Calculations with CP2K at the PBE+D3(BJ) level furnish the maximum gap near the Fermi level and defect formation energy of the 10 point defects in crystals that contain aluminium collected in the following table.

```
crystal      crystal structure                                                                                         defect  max. gap near the Fermi level (eV)  defect formation energy (eV)
GaAlAs2                   P3m1                    Al interstitial, −0.8% biaxial strain in the (0001) plane, cell of 37 atoms                                0.84                           2.1
AlCl3                     C2/m                     Li interstitial, +2.4% biaxial strain in the (001) plane, cell of 33 atoms                                4.81                           0.4
Al2Se2BrCl                Pmm2  Al vacancy (next to 2 Cl and 4 Se), −1.2% biaxial strain in the (001) plane, cell of 23 atoms                                1.59                           3.5
Al2Ga2BP5                  R3m                                               P-on-Ga antisite (site 2 of 2), cell of 30 atoms                                0.77                           2.5
Al8Se7S                     Cm                                                              Li interstitial, cell of 33 atoms                                1.18                          -0.4
AlSb               zinc blende                                                               O interstitial, cell of 55 atoms                                1.14                          -1.7
Al4Se3S                   P3m1                                                                    S vacancy, cell of 31 atoms                                0.67                           4.1
Al3Ga3As2P4               Pmm2                                              As-on-Al antisite (site 1 of 3), cell of 24 atoms                                0.25                           2.6
AlInHgTe4                  I-4                                                            Al-on-In antisite, cell of 35 atoms                                1.15                          -0.2
Al2AsPO8                  P222                                              As-on-Al antisite (site 2 of 2), cell of 24 atoms                                2.69                           6.1
```

As far as these crystals are concerned, the defect formation energy and the maximum gap near the Fermi level seem to vary independently. The 3 crystals that contain gallium have a mean maximum gap near the Fermi level of 0.62 eV, the remainder one of 1.89 eV. In what follows the defects carry no charge, and the pure elements serve as the reference for atoms added or removed.